**Ionisation energy and band gap of films with (010) faces**

The table lists ionisation energy and band gap for 9 films with (010) faces, all calculated with PBEsol+D3 in SIESTA 5.4.2. The crystal structures were relaxed beforehand with another method, PBEsol.

```
crystal          crystal structure    film  ionisation energy (eV)  band gap (eV)
NaLiAl2Se4(010)             C222_1   9.6 Å                   4.415            1.1
Si2GeN4(010)                P2_1/m   7.4 Å                   5.758            1.0
LiC(010)                      Immm   7.2 Å                   6.072            2.6
LiInF4(010)                   Pbcn  17.6 Å                   9.258            3.0
MgZnCd2S4(010)                  Cm   6.0 Å                   6.203            2.7
Na2ZnSnO4(010)                C2/m   6.3 Å                   4.845            1.3
CaPbF4(010)                 P2_1/m   3.8 Å                   6.973            5.2
Al5As4P(010)                    Cm   8.0 Å                   5.341            1.1
MgCd3S4(010)                P2_1/m   3.8 Å                   5.454            1.4
```

Looking at the band gap alone, the range runs from 1.0 eV for Si2GeN4(010) to 5.2 eV for CaPbF4(010). In most cases, the ionisation energy is higher where the band gap is larger. Na2ZnSnO4(010) runs against this: its band gap is larger than that of Si2GeN4(010) (1.3 eV against 1.0 eV), yet its ionisation energy, 4.845 eV, is lower than the 5.758 eV of Si2GeN4(010).